**Table of electron affinity and ionisation energy for films with (110) faces**

For 6 films with (110) faces, the electron affinity and ionisation energy were calculated with PBEsol+D3, using GPAW, and are collected in the table. The crystal structures had been relaxed beforehand with r2SCAN.

| crystal | crystal structure | film | electron affinity (eV) | ionisation energy (eV) |
|---|---|---|---|---|
| Li2SiO3(110) | Cmc2_1 | 9.3 Å | 1.341 | 5.656 |
| CaC2(110) | I4/mmm | 10.8 Å | 3.568 | 4.955 |
| TlBi(110) | zinc blende | 4.8 Å | 3.673 | 4.135 |
| GaAgSe2(110) | I-42d | 6.3 Å | 4.168 | 5.718 |
| AlSb(110) | zinc blende | 13.2 Å | 4.181 | 4.879 |
| AlP(110) | zinc blende | 9.7 Å | 4.598 | 5.604 |

At the top of the range in electron affinity stands AlP(110) with 4.598 eV. At the bottom stands Li2SiO3(110) with 1.341 eV. No consistent tendency links the ionisation energy to the electron affinity among the listed crystals.